All values below come from PBEsol calculations in VASP 6.6.1 and give the longitudinal speed of sound, Drude plasma energy, bulk modulus and basal-plane product of resistivity and mean free path of 8 crystals of three elements.

| crystal | structure | longitudinal speed of sound (km/s) | Drude plasma energy (eV) | bulk modulus (GPa) | basal-plane product of resistivity and mean free path (×10⁻¹⁶ Ω m²) |
|---|---|---|---|---|---|
| LiAuGe | P6_3/mmc | 3.43 | 6.55 | 79 | 13.806 |
| Cu2PtRh | I4/mmm | 4.76 | 5.49 | 222 | 5.399 |
| MnFeNi | P3m1 | 7.14 | 5.88 | 280 | 4.293 |
| TiMoGe | P3m1 | 5.03 | 3.31 | 156 | 16.421 |
| InAuPd2 | P-3m1 | 3.81 | 5.92 | 146 | 9.872 |
| Ta2Al3Pt | R-3m | 5.55 | 3.91 | 192 | 16.432 |
| NiCu2Ag | P4mm | 4.76 | 5.90 | 161 | 8.295 |
| NbAl2Ir | P4/mmm | 5.60 | 5.41 | 193 | 9.085 |

The longitudinal speed of sound ranges from 3.43 km/s for LiAuGe to 7.14 km/s for MnFeNi. Across the table, longitudinal speeds of sound and bulk moduli mostly rise together. Exceptions exist, among them Ta2Al3Pt and Cu2PtRh. The longitudinal speed of sound of Ta2Al3Pt is higher (5.55 km/s versus 4.76 km/s), while its bulk modulus is lower (192 GPa versus 222 GPa).